Crystals of space group I4/mmm and their calculated elastic constant C13, elastic constant C11 and mean nearest-neighbour distance

We have now completed PET-OMAD-S calculations in UPET for 9 crystals of space group I4/mmm, and the table below gives the resulting elastic constant C13, elastic constant C11 and mean nearest-neighbour distance for each of them.

| crystal | C13 (GPa) | C11 (GPa) | mean nearest-neighbour distance (Å) |
|---|---|---|---|
| Ca2ZnN2 | 41.7 | 142.60 | 2.041 |
| YAlIn2N4 | 121.8 | 280.69 | 2.144 |
| CaNi2Si2 | 86.9 | 187.94 | 2.436 |
| VRh8 | 193.9 | 511.74 | 2.616 |
| AuPdSn | 97.5 | 139.59 | 2.742 |
| Ge3Te2S | 6.8 | 94.04 | 2.751 |
| Al4Ag3 | 76.5 | 143.91 | 2.802 |
| Sn4PbS5 | 15.9 | 93.47 | 2.847 |
| Mg2Sb | 33.5 | 77.54 | 2.928 |

Looking across the table, the mean nearest-neighbour distance and the elastic constant C11 mostly move in opposite directions, so that a larger mean nearest-neighbour distance usually comes with a lower elastic constant C11. Against this trend, VRh8 combines a larger mean nearest-neighbour distance than Ca2ZnN2 (2.616 Å versus 2.041 Å) with an elastic constant C11 that is higher (511.74 GPa versus 142.60 GPa).

With a mean nearest-neighbour distance of 2.802 Å against 2.742 Å for AuPdSn, Al4Ag3 too has the larger mean nearest-neighbour distance of its pair, and yet its elastic constant C11, at 143.91 GPa, is higher than the 139.59 GPa found for AuPdSn. Of all the entries, Mg2Sb shows the largest mean nearest-neighbour distance, namely 2.928 Å, and Ca2ZnN2 the smallest, namely 2.041 Å.